## Computed elastic constant C12 and transverse speed of sound for crystals that contain molybdenum

Calculations with SevenNet-0, carried out in SevenNet, provide the elastic constant C12 and transverse speed of sound of the 15 crystals that contain molybdenum listed below.

| crystal | structure | C12 (GPa) | transverse speed of sound (km/s) |
|---|---|---|---|
| TiTaMo | I4mm | 162.33 | 1.72 |
| TaMoC2 | P-3m1 | 205.20 | 3.19 |
| CrMoC2 | P-3m1 | 193.28 | 3.51 |
| Hf2MoCN2 | P-3m1 | 215.31 | 2.47 |
| NbMo2 | I4/mmm | 217.55 | 1.91 |
| MoN | WC type | 278.64 | 3.40 |
| VAl2Mo5 | P-4m2 | 149.74 | 3.14 |
| ReMo3 | Pm-3n | 234.06 | 2.49 |
| HfTa2NbMo4 | P4/mmm | 198.15 | 1.55 |
| CrMoC2 | R-3m | 276.97 | 2.31 |
| Co6WMo | P4/mmm | 187.21 | 2.71 |
| TaW2Mo | F-43m | 247.77 | 1.60 |
| MoB3 | R-3m | 233.45 | 4.36 |
| TaWMoN3 | P3m1 | 316.28 | 2.75 |
| ZrHf3WMoN6 | R3 | 157.21 | 2.88 |

The elastic constant C12 ranges from 149.74 GPa for VAl2Mo5 to 316.28 GPa for TaWMoN3. No clear relation between elastic constant C12 and transverse speed of sound is apparent in this table. ReMo3 and MoB3 have almost equal elastic constants C12, 234.06 GPa and 233.45 GPa. Their transverse speeds of sound, however, are clearly different: 2.49 km/s and 4.36 km/s.